Survey of mean nearest-neighbour distance and band gap across crystals of space group Imma that contain oxygen

For each of 16 crystals of space group Imma that contain oxygen, the mean nearest-neighbour distance and band gap given in the table were obtained from LDA calculations carried out with CP2K 2026.2.

```
crystal   mean nearest-neighbour distance (Å)  band gap (eV)
TiHgO3                                  1.995            1.3
Ca3GeO                                  2.474            0.0
GaInCdO4                                2.046            1.1
Cd2SnO4                                 2.097            0.2
MgGaInO4                                2.017            2.1
Zn2SnO4                                 1.998            0.9
LaYI2O2                                 2.608            3.5
InCuSnO4                                2.045            0.0
AlCuSnO4                                1.946            0.0
TiZnO3                                  1.915            1.8
Zr2CO                                   2.255            0.0
Mg2SnO4                                 2.013            2.6
ZnAlGaO4                                1.919            3.3
YAlO3                                   1.934            4.3
ZnAlInO4                                1.957            2.2
CdNiO4                                  1.725            0.0
```

Taken across the table, band gap and mean nearest-neighbour distance vary without any evident pattern between them. Of all entries, LaYI2O2 has the largest mean nearest-neighbour distance and CdNiO4 the smallest mean nearest-neighbour distance, at 2.608 Å and 1.725 Å respectively.